### Data brief on crystals of space group Pm-3m: shear modulus and volume per atom

For 11 crystals of space group Pm-3m, I give the shear modulus and volume per atom below. These are calculated values, obtained with MACE-MPA-0 as implemented in MACE 0.3.16.

\begin{tabular}{lrr}
\hline
crystal & shear modulus (GPa) & volume per atom (Å³) \\
\hline
Hf4C3N & 216 & 12.229 \\
Ba3GeS4 & 25 & 30.930 \\
VFe3N & 95 & 10.462 \\
LaSc3B & 36 & 22.619 \\
PrB6 & 89 & 10.363 \\
Li8Se3S & 28 & 17.742 \\
TiNb3N4 & 87 & 10.664 \\
GdB6 & 77 & 9.963 \\
La3InO & 37 & 25.972 \\
Lu3MgO & 37 & 21.496 \\
ZrIn3N4 & 70 & 13.141 \\
\hline
\end{tabular}

On the whole, a larger volume per atom mostly comes with a lower shear modulus here. Hf4C3N and GdB6 do not fit the tendency. With 12.229 Å³ against 9.963 Å³, Hf4C3N has the larger volume per atom, while its shear modulus of 216 GPa is higher than the 77 GPa of GdB6. I find another exception in La3InO and Li8Se3S: La3InO has the larger volume per atom of the two (25.972 Å³ versus 17.742 Å³) and still shows a higher shear modulus (37 GPa versus 28 GPa). Mean volume per atom: 11.624 Å³ for the 4 crystals that contain nitrogen, 19.869 Å³ for all others.